### Net spin moment per atom and density of states near the Fermi level computed for sheets that contain iron

Below are net spin moment per atom and density of states near the Fermi level of 13 sheets that contain iron. All values were calculated with PBE+D3(BJ) using GPAW.

| crystal | form | net moment per atom (μB) | DOS within 0.2 eV of the Fermi level (states/eV per atom) |
|---|---|---|---|
| VFeTe2S2 | single layer | 0.11 | 0.458 |
| FeRuTeC | 2 layers | 0.37 | 0.833 |
| NbFeTe3 | 2 layers | 0.38 | 0.419 |
| FeCoO4 | 2 layers | 0.50 | 0.586 |
| Ca2FeClO3 | single layer | 0.60 | 0.368 |
| Mn2FeO6 | 2 layers | 0.89 | 0.541 |
| Fe2TeSe | 3 layers | 0.94 | 0.634 |
| MnFeTeSe | single layer | 0.94 | 0.628 |
| Fe4Te3Se | 2 layers | 0.97 | 0.599 |
| FeTe | 2 layers | 1.02 | 0.584 |
| Fe2AsI | 4 layers | 1.18 | 0.580 |
| Fe2AsCl | 3 layers | 1.18 | 0.457 |
| Fe2PBr | single layer | 1.25 | 0.610 |

FeRuTeC has the highest density of states near the Fermi level in the table, 0.833 states/eV per atom, and Ca2FeClO3 the lowest, 0.368 states/eV per atom. Knowing the net spin moment per atom of an entry says little about its density of states near the Fermi level in this table.